For 7 crystals of space group P4_2/mnm, I calculated shortest interatomic distance and band gap with PBEsol in the unnamed code, and the table collects them. Unlike the other columns, the mean atomic mass follows from the formula alone.

| crystal | shortest distance (Å) | band gap (eV) | mean atomic mass (u) |
|---|---|---|---|
| WTe2 | 2.66 | 0.00 | 146.35 |
| In3Ru | 2.65 | 0.23 | 111.38 |
| InP | 2.53 | 0.71 | 72.90 |
| GaAs | 2.44 | 0.49 | 72.32 |
| BP | 1.94 | 0.26 | 20.89 |
| AlN | 1.87 | 3.75 | 20.49 |
| BN | 1.53 | 4.58 | 12.41 |

Of all entries, BN shows the largest band gap, 4.58 eV, and WTe2 the smallest, 0.00 eV. By and large, the shortest interatomic distance is smaller for crystals whose band gap is larger. InP goes against this: its band gap is larger than that of BP (0.71 eV against 0.26 eV), yet its shortest interatomic distance is larger, 2.53 Å against 1.94 Å.